Here we collect the electron affinity and ionisation energy of 16 films that contain gallium. The values come from calculations with PBE, run in Quantum ESPRESSO 7.5.

```
crystal             crystal structure                     film  electron affinity (eV)  ionisation energy (eV)
ScGaN2(010)                      Pmmn                    4.5 Å                     2.3                     4.1
ScAl2Ga3N6(100)                     –  10 Å, Sc at the surface                     2.3                     4.4
GaAlN2(010)                    Pmc2_1                   11.0 Å                     3.6                     5.7
AlGa2As3(11-20)                  P3m1                    4.1 Å                     3.6                     5.4
Al2GaAs2P(100)                  I-4m2                    4.0 Å                     3.7                     5.5
Ga5AsP4(010)                       Cm                    3.9 Å                     3.7                     5.5
Ga5SbP4(100)                     Imm2                    4.0 Å                     3.7                     5.4
ScGaO3(100)                      Pnma                   10.8 Å                     3.7                     6.3
Al2GaP3(11-20)                   P3m1                    3.9 Å                     3.8                     5.9
AlGaInAs3(11-20)                 P3m1                    8.3 Å                     3.9                     5.1
GaCuSe2(110)                    I-42d                    8.0 Å                     4.2                     5.1
Al3Ga2As2P3(11-20)                R3m                    7.9 Å                     4.2                     5.4
GaIn5As6(010)                      Cm                   19.4 Å                     4.5                     4.8
AlGaSbP(11-20)                   P3m1                    6.2 Å                     4.5                     5.1
AlGa4P5(100)                    I-4m2                    5.8 Å                     5.0                     5.5
GaAlP2(11-20)                     R3m                    5.8 Å                     5.0                     5.6
```

The ionisation energy is highest for ScGaO3(100), at 6.3 eV. It is lowest for ScGaN2(010), at 4.1 eV. There is no clear trend between the ionisation energy and the electron affinity among these crystals. Crystals that contain nitrogen number 3. On average their ionisation energy is 4.7 eV, against 5.4 eV for the others.